# Point defects in crystals that contain aluminium compared by distance to the site's neighbours and change in volume per atom

For 16 point defects in crystals that contain aluminium the table gives distance to the site's neighbours and change in volume per atom, each value calculated at the r2SCAN level with the unnamed plane-wave code.

\begin{tabular}{lrrrr}
\hline
crystal & crystal structure & defect & mean distance to neighbours (Å) & change in volume (\%) \\
\hline
Al5W & P6\_322 & In-doped, cell of 36 atoms & 2.835 & 1.360 \\
AlCu & C2/m & 10\% Sn & 2.787 & 3.263 \\
Al3Ir & P6\_3/mmc & 4.17\% Ga & 2.759 & 0.083 \\
Al & I4/mmm & 1.56\% Ir & 2.756 & -0.780 \\
NbAl2Ni & I-4m2 & Ga-doped, cell of 36 atoms & 2.747 & -0.050 \\
Al3Ga4Sb7 & R3m & Ge-doped, cell of 42 atoms & 2.711 & 0.776 \\
AlRu & CsCl type & 12.5\% As & 2.709 & 2.516 \\
ThAl8Pd4 & I4/mmm & 6.25\% Zn & 2.698 & 0.055 \\
AlGa4InP6 & R3 & Pb-doped, cell of 24 atoms & 2.673 & 3.747 \\
TiAl5Ru6 & Cmmm & Cd-doped, cell of 36 atoms & 2.666 & 1.276 \\
AlAgS2 & P3m1 & 12.5\% Te & 2.637 & 6.215 \\
AlRh & CsCl type & 6.25\% Pt & 2.615 & 0.560 \\
AlN & zinc blende & Se-doped, cell of 54 atoms & 2.267 & 3.024 \\
AlIn3N4 & P-43m & Cd-doped, cell of 32 atoms & 2.243 & 2.829 \\
YAlO3 & R32 & Zn-doped, cell of 40 atoms & 2.199 & 1.643 \\
AlP & NiAs type & C-doped, −0.5\% biaxial strain in the (0001) plane, cell of 72 atoms & 2.198 & -0.286 \\
\hline
\end{tabular}

As far as this table goes, the change in volume per atom and the distance to the site's neighbours have no clear connection. Of all the crystals here, the distance to the site's neighbours is largest for In-doped Al5W (2.835 Å) and smallest for C-doped AlP (2.198 Å).